## Table of Young's modulus, transverse speed of sound, longitudinal speed of sound and density for crystals that contain molybdenum

The following table gives the Young's modulus, transverse speed of sound, longitudinal speed of sound and density of 12 crystals that contain molybdenum. The values are results of PET-OMat-S calculations carried out in UPET.

| crystal | Young's modulus (GPa) | transverse speed of sound (km/s) | longitudinal speed of sound (km/s) | density (g/cm³) |
|---|---|---|---|---|
| VMoSn2O8 (Imm2) | 216 | 3.710 | 7.1 | 6.0 |
| TiMoN (P3m1) | 268 | 3.808 | 7.1 | 7.1 |
| Ti2NbMoSi8 (Pmm2) | 174 | 3.716 | 6.9 | 4.9 |
| ZrTiMo2O8 (C222) | 113 | 2.924 | 6.8 | 4.8 |
| Mo3As2P (P-62c) | 297 | 3.808 | 6.5 | 8.3 |
| ZrHfTiMoO8 (P2) | 117 | 2.751 | 6.4 | 5.6 |
| W2MoSi4Ge2 (C2) | 286 | 3.491 | 6.1 | 9.4 |
| Ti3MoGe2 (P-3m1) | 143 | 2.786 | 5.7 | 6.9 |
| Nb2CrMo3 (R-3m) | 120 | 2.195 | 5.5 | 8.8 |
| Nb2W3Mo3 (R-3m) | 265 | 2.782 | 5.4 | 12.9 |
| MoGe3 (Pm-3n) | 155 | 2.738 | 5.0 | 8.1 |
| Rb4MoSe2S2 (Cmm2) | 15 | 1.348 | 2.4 | 3.3 |

The density and the Young's modulus broadly go together: crystals whose density is higher mostly have a higher Young's modulus. A departure from this is found for Nb2CrMo3 and VMoSn2O8. Although the density of Nb2CrMo3 is higher (8.8 g/cm³ versus 6.0 g/cm³), its Young's modulus is lower (120 GPa versus 216 GPa). A mean density of 5.5 g/cm³ is found for the 3 crystals that contain oxygen, and of 7.7 g/cm³ for the rest. Nb2W3Mo3 shows the highest density in the table (12.9 g/cm³), Rb4MoSe2S2 the lowest (3.3 g/cm³).